This memo reports electron mean free path at 300 K and lattice parameter a for 10 crystals of space group P-3m1 that contain palladium. All values come from PBEsol calculations in the unnamed code.

```
crystal,electron mean free path at 300 K (nm),a (Å)
Al3Pd2,24,4.1999
In3Pd2,17,4.5272
InAuPd2,15,2.9942
CuPdSn2,12,4.0779
PdPtSn2,12,4.1012
NiPdSn2,12,3.9953
AgPdSn2,10,4.1657
AuPdSn2,10,4.1638
PdPtTe4,8,4.0413
AgAuPd2Sn2,6,4.6475
```

Al3Pd2 tops the table in electron mean free path at 300 K with 24 nm. AgAuPd2Sn2 sits at the bottom with 6 nm. The table shows no clear relation between the electron mean free path at 300 K and the lattice parameter a. Crystals that contain tin, 6 in all, average 10 nm in electron mean free path at 300 K, against 16 nm for the remainder.